The table below lists the lattice parameter c and mean nearest-neighbour distance of 9 crystals of space group Cm, calculated with OFR2 in VASP.

```
crystal          c (Å)  mean nearest-neighbour distance (Å)
YScC3N6         5.1429                               1.4196
MgCdS2          7.0005                               2.4542
Cd4SeS3         7.2346                               2.5429
Al2GaCd3As3Se3  7.2822                               2.4773
Cd4TeSeS2       7.4128                               2.5852
MgCdTeS         7.4230                               2.5508
Cd4Te2SeS       7.5952                               2.6345
Cd4Te3Se        7.8087                               2.7274
MgCdTe2         7.8804                               2.7803
```

The lattice parameter c and the mean nearest-neighbour distance tend to rise together: where the lattice parameter c is larger, the mean nearest-neighbour distance is usually larger too. The trend does not hold for every pair. Al2GaCd3As3Se3 has the larger lattice parameter c (7.2822 Å against 7.2346 Å), yet its mean nearest-neighbour distance is smaller than that of Cd4SeS3 (2.4773 Å against 2.5429 Å). The mean nearest-neighbour distance ranges from 1.4196 Å for YScC3N6 to 2.7803 Å for MgCdTe2.